This section turns to 6 crystals that contain hafnium, whose maximum atomic spin moment and density of states near the Fermi level were computed with r2SCAN as implemented in VASP 6.6.1 and are listed in the table that follows. Before these calculations were carried out, the crystal structures had been relaxed with a different method, PBEsol. Whereas the other quantities were calculated, the mean atomic mass is obtained directly from the formula of each crystal.

| crystal | structure | max. spin moment of an atom (μB) | DOS within 0.2 eV of the Fermi level (states/eV per atom) | mean atomic mass (u) |
|---|---|---|---|---|
| HfFe2 | cubic Laves | 2.2 | 0.48 | 96.73 |
| HfCo2 | cubic Laves | 1.2 | 0.48 | 98.79 |
| ErHfC4 | Pmmm | 2.7 | 0.44 | 65.63 |
| Hf2VO6 | P-3m1 | 1.1 | 0.30 | 55.99 |
| HfNbCrN3 | P3m1 | 2.5 | 0.29 | 60.90 |
| ZrHfVO6 | P3m1 | 1.1 | 0.28 | 46.29 |

The mean atomic mass and the density of states near the Fermi level broadly move together in this set, so that crystals with a higher mean atomic mass mostly show a higher density of states near the Fermi level as well. HfNbCrN3 runs against this tendency: its mean atomic mass of 60.90 u is higher than that of Hf2VO6 (55.99 u), yet its density of states near the Fermi level, 0.29 states/eV per atom, is lower than the 0.30 states/eV per atom found for Hf2VO6.